The minimum direct gap, ionisation energy and electron affinity of films with (11-20) faces, as calculated

The table lists minimum direct gap, ionisation energy and electron affinity for 9 films with (11-20) faces. I calculated every value with HSE06@PBE, running GPAW 26.7.0. Relaxation of the structures was done earlier, with PBE.

| crystal | crystal structure | film | minimum direct gap (eV) | ionisation energy (eV) | electron affinity (eV) |
|---|---|---|---|---|---|
| CsNaCl2(11-20) | R-3m | 8.9 Å | 5.694 | 6.90 | 1.203 |
| LiCl(11-20) | wurtzite | 13.7 Å | 7.114 | 8.60 | 1.488 |
| K3BrCl2(11-20) | P-6m2 | 4.5 Å | 5.724 | 7.29 | 1.587 |
| BaAg2S2(11-20) | P-3m1 | 4.4 Å | 2.267 | 4.71 | 2.441 |
| NaSbSeS(11-20) | R3m | 8.1 Å | 2.254 | 4.90 | 2.842 |
| MgZnSeS(11-20) | P3m1 | 6.1 Å | 3.616 | 6.73 | 3.109 |
| Si5Ge(11-20) | P3m1 | 7.8 Å, H-capped | 1.872 | 5.11 | 3.236 |
| Cd5SeS4(11-20) | R3m | 4.2 Å | 2.904 | 6.59 | 3.688 |
| Al3SbAs2(11-20) | P3m1 | 8.3 Å | 1.833 | 5.45 | 3.913 |

There is a tendency for a larger electron affinity to come with a smaller minimum direct gap. Against this, MgZnSeS(11-20) has a larger electron affinity than BaAg2S2(11-20) (3.109 eV against 2.441 eV), while its minimum direct gap is larger: 3.616 eV against 2.267 eV. The 3 crystals that contain chlorine have a mean electron affinity of 1.426 eV, and the others one of 3.205 eV. Looking at electron affinity, Al3SbAs2(11-20) comes out highest at 3.913 eV and CsNaCl2(11-20) lowest at 1.203 eV.